# Crystals that contain cadmium: volume per atom and density

The table below lists the volume per atom and density of 9 crystals that contain cadmium, as calculated with PBE in the unnamed code. The mean atomic mass is included for reference. It is derived from the composition, not calculated.

```
crystal             volume per atom (Å³)  density (g/cm³)  mean atomic mass (u)
Ta3Cd (P6_3/mmc)                   18.77            14.50                163.81
TaCd3 (Cu3Au type)                 19.86            10.83                129.55
NbCd3 (Cu3Au type)                 20.00             8.93                107.53
Cd2C (P6mm)                        19.86             6.60                 78.94
CaCd3N (Pm-3m)                     22.22             5.85                 78.26
In3Cd3O2 (P4mm)                    26.62             5.57                 89.21
Cd2Se5 (I4/m)                      27.66             5.32                 88.52
Zn2Cd3S5 (I-4m2)                   23.54             4.43                 62.83
RbCd (Fd-3m)                       42.68             3.85                 98.94
```

In general, a higher density goes together with a smaller volume per atom in this set, although the relation is not strict. The tendency does not hold for NbCd3 and Cd2C. With a density of 8.93 g/cm³, NbCd3 exceeds Cd2C (6.60 g/cm³) in this respect, but its volume per atom of 20.00 Å³ is larger than that of Cd2C, which is 19.86 Å³. NbCd3 takes up more volume per atom than Cd2C and is nevertheless denser. The explanation lies in the heavier atoms of NbCd3, with a mean atomic mass of 107.53 u compared with 78.94 u. The highest density in the table belongs to Ta3Cd (14.50 g/cm³), the lowest to RbCd (3.85 g/cm³).